For 6 crystals that contain chromium, we calculated the net spin moment per atom and degree of spin polarisation near the Fermi level with PBE, using FLEUR MaX-R8.1, and the results are collected in the table below. Before these calculations, the structures had been relaxed with LDA. The mean atomic mass listed here is fixed by the formula and is therefore not an outcome of the calculations.

```json
[
  {"crystal": "MnCrAl2", "structure": "Heusler", "mean atomic mass (u)": 40, "net moment per atom (μB)": 1.10, "degree of spin polarisation (%)": 57.1},
  {"crystal": "CrCo2Si", "structure": "Heusler", "mean atomic mass (u)": 49, "net moment per atom (μB)": 1.00, "degree of spin polarisation (%)": 99.0},
  {"crystal": "CrSb", "structure": "NiAs type", "mean atomic mass (u)": 87, "net moment per atom (μB)": 1.25, "degree of spin polarisation (%)": 21.6},
  {"crystal": "MnCrGe2", "structure": "Heusler", "mean atomic mass (u)": 63, "net moment per atom (μB)": 0.68, "degree of spin polarisation (%)": 46.9},
  {"crystal": "MnCrGa2", "structure": "Heusler", "mean atomic mass (u)": 62, "net moment per atom (μB)": 1.04, "degree of spin polarisation (%)": 52.7},
  {"crystal": "TaCrC2", "structure": "R-3m", "mean atomic mass (u)": 64, "net moment per atom (μB)": 0.39, "degree of spin polarisation (%)": 32.2}
]
```

In general, the mean atomic mass is lower where the degree of spin polarisation near the Fermi level is higher, although the trend is not strict. Compare CrCo2Si with MnCrAl2. The degree of spin polarisation near the Fermi level is higher for CrCo2Si (99.0 % against 57.1 %), but the mean atomic mass of CrCo2Si is higher (49 u against 40 u).